## The density and volume per atom of crystals of three elements

Calculations with PBE in VASP give the density and volume per atom of 10 crystals of three elements, collected in the table. The mean atomic mass is not a calculated result but follows from the chemical formula.

```
crystal   structure  density (g/cm³)  mean atomic mass (u)  volume per atom (Å³)
Li2YAl3      P6/mmm            2.356                 30.62                  21.6
Ca2Ge2N        P3m1            3.864                 47.88                  20.6
As2CO3        P-4m2            5.568                 34.98                  10.4
NaSr2Sn3       R-3m            5.012                 92.39                  30.6
Al3Si2N3         P1            2.960                 22.39                  12.6
BeSn2S3          Pm            3.571                 57.10                  26.6
RbCuS2       P4/mmm            3.284                 53.28                  26.9
Zn4SO3         P3m1            5.011                 42.70                  14.2
AlBAs2        I-42d            4.254                 46.91                  18.3
GeSb3O2        P4mm            6.307                 78.32                  20.6
```

Crystals with a higher mean atomic mass tend to have a larger volume per atom as well. The trend does not hold for AlBAs2 and Li2YAl3. Although the mean atomic mass of AlBAs2 is higher (46.91 u versus 30.62 u), its volume per atom, 18.3 Å³, is smaller than that of Li2YAl3, 21.6 Å³.

Calculated densities are expected to be slightly low, since PBE typically overestimates volumes a little.